### Computed density of states near the Fermi level and change in volume per atom for point defects in crystals that contain carbon

For 11 point defects in crystals that contain carbon, the density of states near the Fermi level and change in volume per atom given below were calculated at the LDA level using the unnamed plane-wave code.

```
crystal    crystal structure                      defect  DOS within 0.4 eV of the Fermi level (states/eV per atom)  change in volume (%)
WMo2C3                 P-6m2  Cr-doped, cell of 24 atoms                                                       0.22                 -1.63
NbSiC2                P6_3mc   N-doped, cell of 32 atoms                                                       0.39                 -0.50
Si4Ge2C                   Cm                    12.5% Ga                                                       0.10                 -0.22
Nb4P3C                  P3m1                     16.7% S                                                       0.46                 -0.09
Mo2C                    Pbcn                     12.5% W                                                       0.54                  0.10
VC                 rock salt                    6.25% Ti                                                       0.51                  0.75
Ti5Al2C3                R-3m                      25% In                                                       0.34                  1.50
Ti6C5N                  C2/m   S-doped, cell of 36 atoms                                                       0.24                  2.59
TiMo3C2N2              P-3m1                     12.5% P                                                       0.35                  2.60
Ti4VCrC4                C2/m   S-doped, cell of 30 atoms                                                       0.61                  3.03
WSiC2                 P6_3mc                      25% Bi                                                       0.32                  9.66
```

Comparing change in volume per atom with density of states near the Fermi level across the table reveals no clear trend. The change in volume per atom ranges from -1.63 % for Cr-doped WMo2C3 to 9.66 % for WSiC2 with 25% Bi.